In this exercise we look at 12 crystals that contain aluminium. Their volume per atom and minimum optical phonon frequency were calculated with PBEsol, using SIESTA, and are listed in the table.

\begin{tabular}{lrr}
\hline
crystal & volume per atom (Å³) & min. optical phonon at Γ (cm⁻¹) \\
\hline
ScAlO3 (P4/mbm) & 9.4 & -187.52 \\
Al3WN2 (Imm2) & 11.4 & -118.41 \\
AlNiCu2 (Heusler) & 11.5 & 197.61 \\
AlGaNi2 (Heusler) & 11.9 & 184.82 \\
Sr2AlBiO6 (P4/mmm) & 13.3 & -153.40 \\
Al2PN (P3m1) & 15.1 & 139.01 \\
TiAl2Mo (Pmmm) & 15.4 & 22.24 \\
NbAl3 (I4/mmm) & 15.7 & 173.12 \\
TiAlAg (P3m1) & 16.3 & 51.24 \\
MgAl2 (CdI2 type) & 18.1 & 136.28 \\
BaCaAl8 (Cmmm) & 21.9 & 55.30 \\
NaMg2AlTe4 (I-42m) & 34.0 & 36.55 \\
\hline
\end{tabular}

Comparing the minimum optical phonon frequency with the volume per atom does not reveal any clear pattern here. Looking at the volume per atom column, the largest value belongs to NaMg2AlTe4 (34.0 Å³) and the smallest to ScAlO3 (9.4 Å³).

Imaginary phonon frequencies appear in this table with a minus sign. Any such value indicates that the structure, as given, is not stable.